# Formation energy and mean nearest-neighbour distance of crystals of space group P-43m that contain nitrogen

Using UPET at the PET-OMat-S level, we obtain the formation energy and mean nearest-neighbour distance for 8 crystals of space group P-43m that contain nitrogen. The table below summarizes them.

| crystal | formation energy (eV/atom) | mean nearest-neighbour distance (Å) |
|---|---|---|
| Pd4SnN4 | 0.9720 | 2.189 |
| Ga3InN4 | -0.3356 | 2.008 |
| Co4N | 0.2599 | 1.766 |
| Ni4N | 0.1722 | 1.743 |
| Au4BrN | 0.4911 | 2.093 |
| In4PN3 | 0.0835 | 2.262 |
| In4Sb3N | 0.0922 | 2.499 |
| Fe4N | 0.2138 | 1.774 |

Pd4SnN4 shows the highest formation energy in the table (0.9720 eV/atom), while Ga3InN4 shows the lowest (-0.3356 eV/atom). Knowing the formation energy of a crystal in this table tells little about its mean nearest-neighbour distance. For the 3 crystals that contain indium, the formation energy averages -0.0533 eV/atom. The remaining crystals average 0.4218 eV/atom.